We tabulate the surface energy and mean nearest-neighbour distance for 13 films with (110) faces. Every entry was calculated. The method is PBEsol, and the program is the unnamed code.

| crystal | crystal structure | film | surface energy (J/m²) | mean nearest-neighbour distance (Å) |
|---|---|---|---|---|
| GaP(110) | zinc blende | 17.3 Å | 0.89 | 2.34 |
| KF(110) | rock salt | 3.8 Å | 0.37 | 2.46 |
| HfNiGe(110) | half-Heusler | 12.3 Å | 2.42 | 2.46 |
| MgSc(110) | CsCl type | 12.6 Å | 1.16 | 3.05 |
| V5S4(110) | I4/m | 12.5 Å | 1.08 | 2.32 |
| Ru(110) | fcc | 4.0 Å | 3.21 | 2.49 |
| GaBi(110) | zinc blende | 13.4 Å | 0.42 | 2.73 |
| V2Mn2O7(110) | C2/m | 15.0 Å | 0.63 | 1.78 |
| TaAlCu2(110) | P4/mmm | 8.1 Å | 2.01 | 2.52 |
| ScInN2(110) | P4/mmm | 6.8 Å | 1.06 | 2.23 |
| SrCl2(110) | fluorite | 22.0 Å | 0.30 | 2.94 |
| FeNi(110) | P4/mmm | 5.2 Å | 2.79 | 2.44 |
| Zn2NiCu(110) | Pmmm | 4.2 Å | 1.44 | 2.47 |

The mean nearest-neighbour distance ranges from 1.78 Å to 3.05 Å. The low end is V2Mn2O7(110). The high end is MgSc(110). In this table, the mean nearest-neighbour distance and the surface energy show no clear relation.